Here are 9 films with (110) faces. For each I give the surface energy and mean nearest-neighbour distance as I calculated them at the MEAM level with LAMMPS.

```
crystal,crystal structure,film,surface energy (J/m²),mean nearest-neighbour distance (Å)
Ca(110),fcc,5.9 Å,0.46,3.754
Ti(110),fcc,22.9 Å,2.27,2.879
Nb(110),bcc,9.4 Å,2.25,2.673
Pt(110),fcc,8.4 Å,2.20,2.663
CuPd(110),CsCl type,10.5 Å,1.49,2.507
CoCu3(110),P4/mmm,5.2 Å,1.53,2.502
Mn2CoNi(110),P4/mmm,6.1 Å,1.49,2.435
MnCo2Ni(110),Pmm2,4.1 Å,1.63,2.419
AlN(110),zinc blende,14.0 Å,1.80,1.880
```

In this table, mean nearest-neighbour distance does not follow surface energy in any consistent direction.